Here we summarize GFN1-xTB calculations in tblite of the change in volume per atom and distance to the site's neighbours for 9 carbon-doped crystals.

| crystal | crystal structure | defect | change in volume (%) | mean distance to neighbours (Å) |
|---|---|---|---|---|
| InP | I-4m2 | C-doped, −1.5% biaxial strain in the (001) plane, cell of 32 atoms | −2.007 | 2.2845 |
| InAs | zinc blende | C-doped, cell of 32 atoms | −3.905 | 2.2530 |
| SiGe | P3m1 | C-doped, cell of 54 atoms | −2.174 | 2.1492 |
| GaAs | wurtzite | C-doped, cell of 36 atoms | −3.529 | 2.1455 |
| Si2GeSn | R3m | C-doped, cell of 28 atoms | −5.039 | 2.1412 |
| Si3Ge4Sn | Pmm2 | C-doped, cell of 32 atoms | −4.262 | 2.1118 |
| SiGe2Sn | P3m1 | C-doped, cell of 36 atoms | −3.739 | 2.1066 |
| TiN | I4/mmm | C-doped, −0.75% biaxial strain in the (001) plane, cell of 32 atoms | 0.373 | 2.0909 |
| B2PN | P-4m2 | C-doped, cell of 32 atoms | −4.215 | 1.6290 |

Sorting the crystals by distance to the site's neighbours does not put them in any recognizable order of change in volume per atom. Of all the crystals listed, C-doped InP has the largest distance to the site's neighbours (2.2845 Å) and C-doped B2PN the smallest (1.6290 Å).